Consider 10 films that contain oxygen. For each of them, surface energy and mean nearest-neighbour distance were calculated with SevenNet-l3i5, using SevenNet 0.13.0, and the results are collected in the table.

| crystal | crystal structure | film | surface energy (J/m²) | mean nearest-neighbour distance (Å) |
|---|---|---|---|---|
| In2CO(11-20) | P3m1 | 7.4 Å | 0.938 | 2.1445 |
| ErTaO4(100) | I-4m2 | 8.0 Å | 0.634 | 1.9793 |
| GeSnO4(010) | Cmmm | 16.4 Å | 0.963 | 1.9556 |
| LiNbO2(11-20) | P6_3/mmc | 5.8 Å | 1.779 | 2.0050 |
| Na2GaCoO4(010) | C2/m | 7.3 Å | 0.787 | 2.0128 |
| NbVO5(100) | Pmn2_1 | 7.4 Å | 0.392 | 1.7584 |
| RuO2(001) | rutile | 20.1 Å | 2.026 | 1.9451 |
| TaNO(100) | C2/m | 18.7 Å | 0.950 | 1.9472 |
| IrO2(100) | rutile | 4.5 Å | 1.550 | 1.9694 |
| AgIO4(110) | I-42m | 11.1 Å | 0.034 | 1.8921 |

At the top of the range stands In2CO(11-20), with a mean nearest-neighbour distance of 2.1445 Å. At the bottom stands NbVO5(100), with 1.7584 Å. Comparing mean nearest-neighbour distance with surface energy row by row, no consistent pattern appears. Both RuO2(001) and TaNO(100) have close values of mean nearest-neighbour distance (1.9451 Å and 1.9472 Å), yet RuO2(001) has a surface energy of 2.026 J/m² and TaNO(100) one of 0.950 J/m².